The table lists the elastic constant C13, elastic constant C12 and density of 11 crystals of space group R3, calculated with MACE-MPA-0 in MACE. The mean atomic mass column derives from the formula of each crystal, not from the calculations.

```
crystal         C13 (GPa)  C12 (GPa)  density (g/cm³)  mean atomic mass (u)
LuGa3O6               106     157.17            7.355                    48
TiNi4Si3              136     141.40            6.447                    46
Ni3PdSi4              146     134.33            6.865                    49
TiCd2GeO6              83     130.20            6.079                    44
Ni4Sb3S5               71      56.25            6.160                    63
NaLi3Nb2Sb2O12         81      51.43            4.902                    33
Sc2AlInSe6             42      48.67            4.877                    71
MgZn5Se6               32      43.82            4.690                    69
Ag2WSnS6               14      41.33            5.544                    71
NaLiTaNbS6             28      37.20            3.900                    50
NaHgAs3O6              11      20.48            4.330                    49
```

The elastic constant C13 ranges from 11 GPa for NaHgAs3O6 to 146 GPa for Ni3PdSi4. Ranking the crystals by elastic constant C12 and by elastic constant C13 gives broadly similar orders, with a higher elastic constant C12 usually meaning a higher elastic constant C13. The tendency does not hold between LuGa3O6 and Ni3PdSi4: the elastic constant C12 is 157.17 GPa for LuGa3O6 and 134.33 GPa for Ni3PdSi4, but the elastic constant C13 is 106 GPa for LuGa3O6 and 146 GPa for Ni3PdSi4, so LuGa3O6 has the lower elastic constant C13. Among the 3 crystals that contain nickel, the mean elastic constant C13 is 118 GPa, against 50 GPa for all other entries.